## Density, maximum zone-centre phonon frequency without LO shift and minimum optical phonon frequency of crystals that contain oxygen

We calculate the density, maximum zone-centre phonon frequency without LO shift and minimum optical phonon frequency of 7 crystals that contain oxygen with BLYP, using SIESTA, and collect the results below.

\begin{tabular}{lrrrr}
\hline
crystal & structure & density (g/cm³) & max. phonon at Γ, no LO shift (cm⁻¹) & min. optical phonon at Γ (cm⁻¹) \\
\hline
HfWO4 & P4/mmm & 10.8 & 615 & -125 \\
ZrO2 & P4\_2/nmc & 5.7 & 611 & 56 \\
Sr2TaBiO6 & P4/mmm & 6.7 & 744 & -236 \\
CdO & P4\_2/mnm & 5.9 & 481 & 34 \\
Ca2TaBiO6 & P4/mmm & 5.9 & 765 & -255 \\
TiGeO4 & F-43m & 2.1 & 970 & -79 \\
HfSiO4 & Cmmm & 7.0 & 815 & 149 \\
\hline
\end{tabular}

The maximum zone-centre phonon frequency without LO shift gives no useful indication of the density here. Similar maximum zone-centre phonon frequencies without LO shift, 615 cm⁻¹ for HfWO4 and 611 cm⁻¹ for ZrO2, go with distinct densities, 10.8 g/cm³ and 5.7 g/cm³. At 10.8 g/cm³, the density of HfWO4 is the highest in the set. TiGeO4 has the lowest, 2.1 g/cm³.

Negative numbers in the frequency column mark imaginary phonon modes, and an imaginary mode indicates that this form of the structure is not stable.